**Calculated distance to the site's neighbours and change in volume per atom for tungsten-doped crystals**

The table below lists the distance to the site's neighbours and change in volume per atom of 10 tungsten-doped crystals, as calculated with MACE-MPA-0+D3(BJ) in MACE.

```
crystal    crystal structure                                                              defect  mean distance to neighbours (Å)  change in volume (%)
Cu2ZnSnS4                I-4                                           W-doped, cell of 32 atoms                             2.26                  −1.6
MgNb2O6              P-42_1m                                           W-doped, cell of 36 atoms                             1.99                   0.0
TaNbN2                    Cm                                           W-doped, cell of 32 atoms                             2.20                  −0.5
KNbO3                    R3m                                           W-doped, cell of 35 atoms                             1.89                  −1.2
Nb4As3P                   C2                                           W-doped, cell of 32 atoms                             2.55                  −0.5
MoSeS                  P-3m1                                           W-doped, cell of 36 atoms                             2.42                   0.2
TaCuS3                  Pnma                                           W-doped, cell of 40 atoms                             2.52                  −1.1
HfSnO4                  Cmmm  W-doped, +1.6% biaxial strain in the (100) plane, cell of 24 atoms                             2.11                   0.1
TaAlO4                  Pbcn                                           W-doped, cell of 48 atoms                             1.96                  −0.3
ZrO2                P4_2/nmc                                           W-doped, cell of 24 atoms                             2.06                  −1.6
```

Knowing the change in volume per atom of a crystal in this table does not allow a reliable estimate of its distance to the site's neighbours.